### Overview of minimum direct gap and ionisation energy in films that contain gallium

Below are the minimum direct gap and ionisation energy of 13 films that contain gallium. All values were calculated with PBE using VASP 6.6.1.

```
crystal	crystal structure	film	minimum direct gap (eV)	ionisation energy (eV)
K3GaP2(110)	C2/c	14.6 Å	1.22	3.45
Al4Ga2Sb3As3(100)	–	8 Å, Sb at the surface	0.89	4.62
Ga2BAs3(100)	Imm2	5.7 Å	0.47	5.00
Ga2PN(11-20)	R3m	5.3 Å	0.83	5.19
GaInSbP(11-20)	R3m	4.3 Å	1.57	5.20
GaIn2N3(100)	I-4m2	3.4 Å	0.89	5.22
Al4GaAs5(11-20)	R3m	6.1 Å	0.43	5.29
AlGaSbP(11-20)	P3m1	4.1 Å	1.72	5.42
AlGa2As2P(100)	Imm2	4.0 Å	1.88	5.46
AlGa2P3(010)	–	12 Å, P at the surface	1.78	5.50
AlGa5N6(10-10)	P31m	4.8 Å	1.29	5.54
Cs2GaAgCl6(11-20)	P-3m1	7.4 Å	2.55	5.62
Ga3AlN4(11-20)	P3m1	6.4 Å	1.92	5.86
```

Where the ionisation energy is higher, the minimum direct gap tends to be larger too. One exception is Al4GaAs5(11-20): its ionisation energy is higher than that of K3GaP2(110) (5.29 eV against 3.45 eV), yet its minimum direct gap is smaller (0.43 eV against 1.22 eV). Of all entries, Ga3AlN4(11-20) has the highest ionisation energy, at 5.86 eV, and K3GaP2(110) the lowest, at 3.45 eV. The ionisation energy of AlGa5N6(10-10) is 5.54 eV, close to the 5.62 eV of Cs2GaAgCl6(11-20), yet the minimum direct gap is 1.29 eV against 2.55 eV.